This table gives the formation energy and effective hole mass of 9 crystals of space group P4mm. The figures were calculated, using PBEsol within the unnamed code.

| crystal | formation energy (eV/atom) | hole mass (mₑ) |
|---|---|---|
| ZrSn2Pb3O9 | -1.806 | 0.974 |
| TiSnPb2O6 | -1.919 | 0.577 |
| SrMg2AsP | -0.825 | 0.577 |
| ZrHf2Pb3O9 | -2.547 | 0.570 |
| ZrTi2Pb3O9 | -2.420 | 0.499 |
| ZrSnO3 | -2.473 | 0.499 |
| ZrTiSn2O6 | -2.421 | 0.476 |
| Th2PIO2 | -2.590 | 0.340 |
| Pb4TeSe2S | -0.467 | 0.209 |

Of the crystals listed, Pb4TeSe2S has the highest formation energy (-0.467 eV/atom) and Th2PIO2 the lowest (-2.590 eV/atom). We find no clear pattern linking the effective hole mass to the formation energy in this set. Calculations of this kind do not show whether all of these crystals can actually be made, and some of them exist only on paper.